# Results for crystals of space group I-4m2: minimum optical phonon frequency and volume per atom

The table lists the minimum optical phonon frequency and volume per atom of 8 crystals of space group I-4m2, calculated with MACE-MPA-0 in MACE.

| crystal | min. optical phonon at Γ (cm⁻¹) | volume per atom (Å³) |
|---|---|---|
| Sc2GeTe4 | −42.93 | 29.6 |
| HfTiSe4 | −118.08 | 25.4 |
| ScInGeSe4 | −55.23 | 24.7 |
| Sc2GeSe4 | −30.56 | 23.9 |
| Al3Ga4As6P | 47.91 | 23.1 |
| Sc2GeS4 | −59.88 | 20.9 |
| CrCd2MoO8 | −32.89 | 14.4 |
| ZrSi2GeO8 | −124.57 | 10.5 |

- In this table, the volume per atom and the minimum optical phonon frequency are not related in any clear way.
- For Sc2GeS4 −59.88 cm⁻¹, Sc2GeSe4 −30.56 cm⁻¹, Sc2GeTe4 −42.93 cm⁻¹, the minimum optical phonon frequency does not move steadily up or down as the changing element descends the group.
- Of the crystals in the table, Al3Ga4As6P has the highest minimum optical phonon frequency, 47.91 cm⁻¹, and ZrSi2GeO8 the lowest minimum optical phonon frequency, −124.57 cm⁻¹.

A negative frequency in the table should be read as an imaginary one. It signals that this form of the structure is not stable.